## Computed net spin moments per atom: crystals of space group C2/m

The net spin moments per atom shown here for 10 crystals of space group C2/m are calculated values. VASP was used, with PBE+U as the method. The mean atomic mass is not a calculated result but follows from the formula.

```
crystal       net moment per atom (μB)  mean atomic mass (u)
SrV4Fe3O12                       0.200                 32.55
Fe2NiO3                          0.000                 36.40
Rb2Ta4Fe2O13                     0.381                 57.83
Ba2CoB2O6                        0.000                 41.02
Gd2Ge6Sn                         0.000                 96.55
Cs4Rb2Fe2O5                      0.000                 68.79
TiMn5O8                          0.408                 32.18
TiMn3Fe2O8                       0.214                 32.31
Na2LiCr6O13                      0.591                 26.04
Mn9Ag2O19                        0.948                 33.81
```

The mean net spin moment per atom is 0.523 μB for the 3 crystals that contain manganese and 0.167 μB for all others. Net spin moment per atom and mean atomic mass tend to run in opposite directions: where the net spin moment per atom is larger, the mean atomic mass is mostly lower. An exception is found for Rb2Ta4Fe2O13 and SrV4Fe3O12: the net spin moment per atom of Rb2Ta4Fe2O13 is larger (0.381 μB against 0.200 μB), yet its mean atomic mass is higher (57.83 u against 32.55 u).